The elastic constant C12 and Debye temperature given here for 20 crystals that contain potassium are results of PET-MAD-S 1.6 calculations carried out with UPET 0.3.1.

```
crystal                    C12 (GPa)  elastic Debye temperature (K)
K2TaVO6 (P4/mmm)                  83                         689.51
K2TaSbO6 (P4/mmm)                 64                         637.95
KTaS3 (cubic perovskite)          44                         370.27
K2Na3F5 (I4/mmm)                  35                         397.26
KTaSe3 (cubic perovskite)         35                         278.81
KB6 (Pm-3m)                       28                         934.43
K2Be2SbAs (P-6m2)                 26                         330.43
K2ZnCdSb2 (P-6m2)                 24                         214.52
KYS2 (R-3m)                       24                         355.60
KClF2 (R-3m)                      23                         229.25
RbKZrF6 (P-3m1)                   21                         272.50
K6HgTe4 (P6_3mc)                  14                         134.43
K6MgTe4 (P6_3mc)                  13                         149.90
K4BeAsP (R3m)                     13                         210.91
KNaI2 (R-3m)                       8                         155.77
K4CdSb2 (R-3m)                     8                         130.25
K6CdCl8 (Fm-3m)                    7                         223.10
KGeI3 (cubic perovskite)           5                         159.10
K2Mg2SbP (P4mm)                    5                         292.72
K2Na2PBr (P4mm)                   -2                         213.73
```

KB6 has the highest Debye temperature of the table, 934.43 K, and K4CdSb2 the lowest, 130.25 K. Crystals with a higher elastic constant C12 tend to have a higher Debye temperature as well. K6HgTe4 does not follow this tendency. Compared with K2Mg2SbP, it has the higher elastic constant C12 (14 GPa against 5 GPa), but the lower Debye temperature (134.43 K against 292.72 K).